Table of Young's modulus, Debye temperature and mean nearest-neighbour distance for crystals of space group Cmmm

Below are the Young's modulus, Debye temperature and mean nearest-neighbour distance for 11 crystals of space group Cmmm. All values were calculated with PET-OMat-S using UPET.

| crystal | Young's modulus (GPa) | elastic Debye temperature (K) | mean nearest-neighbour distance (Å) |
|---|---|---|---|
| Al4SbAs2P | 85 | 335.04 | 2.6050 |
| MgSc2V2Cd | 91 | 346.91 | 2.8080 |
| TiCo2Mo | 163 | 380.83 | 2.6103 |
| TaMo | 174 | 282.84 | 2.7659 |
| Hf4CN | 245 | 360.44 | 2.2584 |
| Cr5Fe | 265 | 545.03 | 2.4496 |
| NbAl3C4 | 283 | 757.81 | 2.1448 |
| Re3MoO12 | 317 | 611.61 | 1.8900 |
| Ti3MoN4 | 335 | 703.38 | 2.1153 |
| ZrHf3N4 | 342 | 487.14 | 2.2568 |
| WMoSi4 | 380 | 615.43 | 2.6067 |

In most cases, a crystal with a higher Debye temperature has a smaller mean nearest-neighbour distance. WMoSi4 goes against this tendency. Its Debye temperature is higher than that of Hf4CN (615.43 K against 360.44 K), yet its mean nearest-neighbour distance, 2.6067 Å, is larger than the 2.2584 Å of Hf4CN. Similar Debye temperature does not mean similar mean nearest-neighbour distance. For Re3MoO12 and WMoSi4 the Debye temperature is 611.61 K and 615.43 K, the mean nearest-neighbour distance 1.8900 Å and 2.6067 Å.